# Crystals of space group P4/nmm that contain tellurium, calculated band gap, lattice parameter a and formation energy

Below are calculated values of the band gap, lattice parameter a and formation energy for 8 crystals of space group P4/nmm that contain tellurium. The method throughout was PBEsol, run in Quantum ESPRESSO.

\begin{tabular}{lrrr}
\hline
crystal & band gap (eV) & a (Å) & formation energy (eV/atom) \\
\hline
KCuTe & 0.67 & 4.517 & -0.48 \\
ZrSiTe & 0.00 & 3.720 & -0.88 \\
KNaTe & 1.98 & 4.969 & -0.98 \\
BaAuTeF & 0.64 & 4.536 & -1.87 \\
BaCuTeF & 0.81 & 4.373 & -1.92 \\
BaAgTeF & 1.54 & 4.497 & -1.97 \\
YTeF & 0.32 & 4.005 & -2.59 \\
LaTeF & 0.41 & 4.252 & -2.73 \\
\hline
\end{tabular}

- Band gap runs from 0.00 eV for ZrSiTe up to 1.98 eV for KNaTe.
- Where the band gap is larger, the lattice parameter a is mostly larger as well, though not in every case.
- Compare BaCuTeF and BaAuTeF. Although BaCuTeF has the larger band gap (0.81 eV, with 0.64 eV for BaAuTeF), its lattice parameter a is smaller, at 4.373 Å against 4.536 Å.
- The band gap shows no steady trend down the group in BaCuTeF 0.81 eV, BaAgTeF 1.54 eV, BaAuTeF 0.64 eV, although the rest of the formula stays the same.

As is usual with PBEsol, the band gaps here are likely smaller than measured ones.